Poisson's ratio, formation energy, estimated Vickers hardness and bulk modulus across crystals that contain arsenic

The table below lists the calculated Poisson's ratio, formation energy, estimated Vickers hardness and bulk modulus of 11 crystals that contain arsenic. All values were obtained with PET-OMat-S in UPET.

| crystal | Poisson's ratio | formation energy (eV/atom) | estimated Vickers hardness (GPa) | bulk modulus (GPa) |
|---|---|---|---|---|
| BAs (zinc blende) | 0.144 | -0.01 | 18.0 | 128 |
| Al3AsP2 (P3m1) | 0.258 | -0.57 | 6.7 | 77 |
| Ga6AsP5 (C222) | 0.232 | -0.40 | 7.2 | 73 |
| Al4As3P (P3m1) | 0.249 | -0.51 | 6.2 | 69 |
| Al2InAs3 (Cmc2_1) | 0.266 | -0.39 | 5.0 | 60 |
| Al3SbAs2 (I-4m2) | 0.260 | -0.34 | 5.2 | 60 |
| Al2InB3Sb3As3 (Cm) | 0.279 | 0.29 | 4.7 | 60 |
| Al2SbAs (Pmc2_1) | 0.267 | -0.29 | 4.9 | 58 |
| In3AsP2 (I-4m2) | 0.272 | -0.23 | 4.4 | 54 |
| In2AsP (Pmn2_1) | 0.272 | -0.23 | 4.3 | 53 |
| Al3GaSb3As (Amm2) | 0.256 | -0.19 | 4.5 | 51 |

The highest bulk modulus in the table belongs to BAs (128 GPa), the lowest to Al3GaSb3As (51 GPa). Read row by row, the table suggests that the bulk modulus mostly follows the estimated Vickers hardness upward. The tendency does not hold everywhere. For Ga6AsP5, the estimated Vickers hardness is 7.2 GPa, above the 6.7 GPa of Al3AsP2, but the bulk modulus of Ga6AsP5, 73 GPa, is lower than that of Al3AsP2, 77 GPa.